This table covers 17 crystals of space group C2/m. It gives their formation energy and mean nearest-neighbour distance, calculated with MACE-MPA-0. The program was MACE 0.3.16.

| crystal | formation energy (eV/atom) | mean nearest-neighbour distance (Å) |
|---|---|---|
| La2AlBiO6 | -2.8322 | 2.08 |
| Ca4RhIrO8 | -2.1577 | 2.09 |
| Sr4TiSnO8 | -2.8642 | 2.14 |
| SnPbO3 | -1.5515 | 2.16 |
| YSc3In2P3N3 | -0.8205 | 2.23 |
| ZrHfCo4Si4 | -0.7864 | 2.37 |
| Ga4Ni3 | -0.2918 | 2.44 |
| Ta3S4 | -0.9437 | 2.49 |
| BaNi2As2 | -0.6547 | 2.53 |
| SiGeSn2 | 0.0761 | 2.53 |
| CuAg | 0.0935 | 2.62 |
| NbW2Si6 | -0.4070 | 2.62 |
| CdBiS2Br | -0.6283 | 2.67 |
| Ta3W4 | -0.0825 | 2.78 |
| MnZnTe2 | -0.1797 | 2.88 |
| SnPb4S5 | -0.5132 | 2.96 |
| Pb4TeS3 | -0.4895 | 3.04 |

In most cases a larger mean nearest-neighbour distance goes with a higher formation energy. This is a tendency, not a law. Not every pair fits. For SnPb4S5 the mean nearest-neighbour distance is 2.96 Å and the formation energy is -0.5132 eV/atom. For SiGeSn2 they are 2.53 Å and 0.0761 eV/atom. The formation energy of SnPb4S5 is lower, although its mean nearest-neighbour distance is larger. Likewise, the mean nearest-neighbour distance of Pb4TeS3, 3.04 Å, is larger than that of CuAg, 2.62 Å. The formation energy of Pb4TeS3 is lower, however: -0.4895 eV/atom compared with 0.0935 eV/atom. Whether each crystal can be made remains open. Some appear only on paper.